# Table of minimum optical phonon frequency and static permittivity for crystals that contain oxygen

Calculated minimum optical phonon frequency and static permittivity of 11 crystals that contain oxygen. Method PBEsol, program VASP 6.6.1.

```
crystal            min. optical phonon at Γ (cm⁻¹)  static relative permittivity
Ca2MgSO6 (Fm-3m)                            -153.8                         19.75
KTlO (C2/m)                                   51.0                         10.22
ZnSiO3 (Imm2)                                106.7                         12.64
Hf3GeO8 (P-43m)                              109.6                         20.16
Sr2TiO4 (I4/mmm)                             114.1                         59.30
GeO2 (P3_221)                                118.3                          6.38
LuYO3 (R32)                                  131.8                         15.38
Zn2Al3InO8 (R-3m)                            134.4                          9.98
HfSi3O8 (C222)                               138.2                         13.56
SiSn3O8 (P2)                                 140.9                         13.80
Li7VO6 (R3)                                  177.3                         25.69
```

Static permittivity and minimum optical phonon frequency show no clear relation in this table. Sr2TiO4 has the highest static permittivity (59.30), and GeO2 has the lowest static permittivity (6.38).

The phonon frequencies include negative values. These mark imaginary modes, so the structure is not stable in this form.